We calculated band gaps for 8 crystals of space group Cmc2_1. The method was PBEsol. The program was CP2K. The results are listed below. The input structures had been relaxed with r2SCAN. The mean atomic mass is derived from the formula, not from the calculations.

| crystal | band gap (eV) | mean atomic mass (u) |
|---|---|---|
| Zr2NiPtSi4 | 0.00 | 68.6 |
| Ta2CN | 0.00 | 97.0 |
| Zn2CdSe3 | 0.82 | 80.0 |
| Zn3SO2 | 1.15 | 43.4 |
| MgZn2O3 | 1.27 | 33.8 |
| Zn3Te2S | 1.29 | 80.6 |
| MgZn2Te3 | 1.34 | 89.6 |
| Zn3Se2S | 1.39 | 64.4 |

The band gap does not follow the mean atomic mass in any clear way here. The 3 crystals that contain sulfur have a mean band gap of 1.28 eV. The others have a mean of 0.69 eV. With PBEsol, calculated band gaps typically fall short of measured ones.